## A table of density and volume per atom for crystals with the rock-salt structure

The density and volume per atom shown for these 8 crystals with the rock-salt structure are calculated values, obtained with PBE in VASP 6.6.1. The mean atomic mass is not a calculated result. It follows directly from the chemical formula.

| crystal | density (g/cm³) | volume per atom (Å³) | mean atomic mass (u) |
|---|---|---|---|
| TaTl | 13.93 | 22.97 | 192.66 |
| ReCl | 11.11 | 16.57 | 110.83 |
| SmNb | 7.59 | 26.61 | 121.63 |
| LiLu | 5.93 | 25.48 | 90.95 |
| NaLu | 5.17 | 31.78 | 98.98 |
| RbPd | 4.26 | 37.41 | 95.94 |
| KLu | 3.93 | 45.25 | 107.03 |
| RbH | 2.60 | 27.60 | 43.24 |

The largest volume per atom in the table belongs to KLu, at 45.25 Å³, and the smallest volume per atom to ReCl, at 16.57 Å³. In most rows, volume per atom and density pull in opposite directions: a larger volume per atom usually comes with a lower density. One pair that goes against it is RbPd and RbH. Although RbPd has the larger volume per atom, 37.41 Å³ compared with 27.60 Å³, its density of 4.26 g/cm³ is higher than the 2.60 g/cm³ of RbH. RbPd is the denser of the two even though its atoms take up more room. The reason is that its atoms are heavier on average, 95.94 u against 43.24 u for RbH. Density is mean atomic mass divided by volume per atom, so the heavier atoms outweigh the larger volume.